What you see in the table are the band gaps of 10 crystals of two elements, calculated with PBE0@PBE using GPAW. These calculations use structures that were relaxed with a different method, PBE+D3(BJ). The mean atomic mass is just the formula's atomic masses averaged, so it is not an output of the calculations.

| crystal | structure | mean atomic mass (u) | band gap (eV) |
|---|---|---|---|
| GaS | P-6m2 | 50.9 | 2.92 |
| SnCl4 | P2/c | 52.1 | 4.37 |
| CdCl2 | CdI2 type | 61.1 | 5.56 |
| MgBr2 | CdI2 type | 61.4 | 6.30 |
| As2Se3 | C2/m | 77.4 | 1.48 |
| PdBr2 | C2/c | 88.7 | 2.45 |
| WSe2 | P6_3/mmc | 113.9 | 1.91 |
| InTe | P-6m2 | 121.2 | 1.35 |
| InTe | R3m | 121.2 | 1.17 |
| BiI | C2/m | 167.9 | 1.57 |

The band gap is largest for MgBr2 (6.30 eV) and smallest for InTe (R3m) (1.17 eV). As a rough pattern, crystals with a higher mean atomic mass tend to have a smaller band gap, though not every pair follows it. One pair that breaks the pattern is MgBr2 and GaS. The mean atomic mass of MgBr2 is 61.4 u and that of GaS is 50.9 u, yet the band gap of MgBr2, 6.30 eV, is larger than the 2.92 eV of GaS.